Computed density and volume per atom for a set of crystals of two elements

Values of density and volume per atom are given for 10 crystals of two elements. They were obtained from PBE calculations run in the unnamed code.

```
crystal    structure  density (g/cm³)  volume per atom (Å³)
CsCu         WC type             3.23                 50.56
CsBi3         I4/mmm             8.65                 36.47
Ge3Sn2        P6/mmm             4.37                 34.61
SiGe5         P4/mmm             4.25                 25.48
WSi      zinc blende             8.10                 21.73
NaC2          rutile             1.47                 17.67
WSe3          I4/mmm             9.96                 17.53
ZnAu         WC type            13.08                 16.65
Be2Sb         P6/mmm             5.33                 14.51
BeC         P6_3/mmc             2.45                  7.12
```

ZnAu has the highest density in the table, 13.08 g/cm³. The lowest is that of NaC2, 1.47 g/cm³. No trend linking density to volume per atom is evident in the data. Density equals the mean atomic mass divided by the volume per atom. With the mass in u and the volume in Å³, multiplication by 1.6605 gives the density in g/cm³.